## Formation energy and maximum atomic spin moment of crystals that contain fluorine

For 9 crystals that contain fluorine, the formation energy and maximum atomic spin moment were calculated with PBE in Quantum ESPRESSO and are given in the table.

| crystal | formation energy (eV/atom) | max. spin moment of an atom (μB) |
|---|---|---|
| MgCuF4 (Cmmm) | -2.4742 | 0.750 |
| CoNiCl2F2 (Cmmm) | -1.1506 | 2.463 |
| CoF3 (R-3c) | -1.7654 | 2.593 |
| Mn2NF (R-3m) | -0.7207 | 2.679 |
| LiMn2N2F2 (Cm) | -1.2585 | 3.152 |
| Na2FeCoF6 (C2/m) | -2.1832 | 3.508 |
| LiMnF3 (R-3) | -2.6395 | 4.155 |
| LiMnF3 (R-3c) | -2.6432 | 4.240 |
| LiMnF3 (P6_322) | -2.6471 | 4.258 |

Crystals with a higher formation energy mostly have a smaller maximum atomic spin moment. Mn2NF goes against this: its formation energy is higher than that of MgCuF4 (-0.7207 eV/atom against -2.4742 eV/atom), yet its maximum atomic spin moment is larger (2.679 μB against 0.750 μB). Of all entries, LiMnF3 (P6_322) has the largest maximum atomic spin moment, at 4.258 μB, and MgCuF4 the smallest, at 0.750 μB.